### Point defects in crystals that contain indium: change in volume per atom and substitution energy

The table below gives the change in volume per atom and substitution energy of 8 point defects in crystals that contain indium. All values were obtained from PBEsol calculations carried out in VASP.

| crystal | crystal structure | defect | change in volume (%) | substitution energy (eV) |
|---|---|---|---|---|
| GaInCu2O4 | P-3m1 | Sn-doped, cell of 32 atoms | 3.86 | 1.3 |
| AlIn5N6 | P3m1 | C-doped, cell of 36 atoms | 0.37 | 3.2 |
| In2AsP | P-4m2 | Se-doped, cell of 24 atoms | 2.27 | 0.1 |
| InSnBrO3 | Pmmm | Bi-doped, cell of 24 atoms | 4.86 | 1.3 |
| GaIn3S6 | R3 | Sn-doped, cell of 30 atoms | 1.01 | 0.7 |
| In3BiO6 | R3 | Ce-doped, cell of 30 atoms | 2.77 | -3.7 |
| ScInN2 | R-3m | Pb-doped, −2% biaxial strain in the (0001) plane, cell of 28 atoms | 1.41 | 2.7 |
| AlGa2In2As5 | R3m | Hg-doped, cell of 30 atoms | -0.53 | 1.0 |

We find no evident correlation between the change in volume per atom and the substitution energy across these crystals. Of the crystals in the table, 3 contain oxygen. Their mean substitution energy is -0.4 eV, whereas the remaining crystals average 1.5 eV.

In each case the defect carries no charge, and the energy is referenced to exchange of atoms with the pure elements.